In the table that follows, 13 crystals of space group Pm are listed together with their formation energy, density and mean nearest-neighbour distance. These values were not measured but calculated, with PBE in VASP 6.6.1. No calculation was needed for the mean atomic mass, which was obtained from the formula of each crystal.

```
crystal       formation energy (eV/atom)  density (g/cm³)  mean atomic mass (u)  mean nearest-neighbour distance (Å)
Mg2Al2GaInO8                     −2.4387             4.49                 29.65                                1.942
SiGeSn2                           0.0946             4.86                 84.53                                2.550
HfSi2GeO8                        −2.4850             6.28                 36.27                                1.853
MgZnCd2Se4                       −0.7845             4.76                 78.80                                2.567
Ni3PtSi3Ge                       −0.4909             8.17                 66.01                                2.345
Co2Ni2PtSi3                      −0.3078             8.59                 64.32                                2.325
TaNbSb2O10                       −1.9826             5.68                 48.38                                1.935
V2Pd2Si3Ge                       −0.3496             6.58                 58.95                                2.435
Co2Pt2Si3Ge                      −0.5615             9.95                 83.11                                2.319
Zn6Al3GaO12                      −1.9434             5.01                 33.41                                1.952
TaNbC2                           −0.1578            10.19                 74.47                                2.157
AlGa5P6                          −0.4567             3.73                 46.79                                2.382
Mg3Cd5Te8                        −0.6132             4.83                103.49                                2.836
```

As a tendency, the mean nearest-neighbour distance increased along with the mean atomic mass across the table. This did not hold for Co2Pt2Si3Ge and V2Pd2Si3Ge. The mean atomic mass of Co2Pt2Si3Ge was higher (83.11 u against 58.95 u), while its mean nearest-neighbour distance was smaller (2.319 Å against 2.435 Å). The mean nearest-neighbour distance ranged from 1.853 Å for HfSi2GeO8 to 2.836 Å for Mg3Cd5Te8.